# Results for sheets that contain iodine: minimum direct gap and layer spacing

For 9 sheets that contain iodine, the minimum direct gap and layer spacing were computed with GPAW using PBE+D3(BJ). The values are collected in the table below.

| crystal | form | minimum direct gap (eV) | layer spacing (Å) |
|---|---|---|---|
| BiTeI | 4 layers | 0.56 | 6.874 |
| Zn2PI | 4 layers | 0.94 | 7.112 |
| ZnAl2P2I2 | 2 layers | 1.44 | 6.028 |
| AsI3 | 3 layers | 2.08 | 6.837 |
| CdGeI4 | 3 layers | 2.36 | 6.885 |
| PbI2 | turned 180°, I over a deeper I | 2.47 | 7.042 |
| CdI2 | turned 180°, I over I | 2.55 | 7.608 |
| MgIBr | 2 layers | 3.41 | 6.562 |
| MgI2 | 3 layers | 3.92 | 6.841 |

Of the crystals listed, MgI2 has the largest minimum direct gap, at 3.92 eV, and BiTeI the smallest, at 0.56 eV. Ordering the crystals by minimum direct gap does not bring any clear order into their values of layer spacing.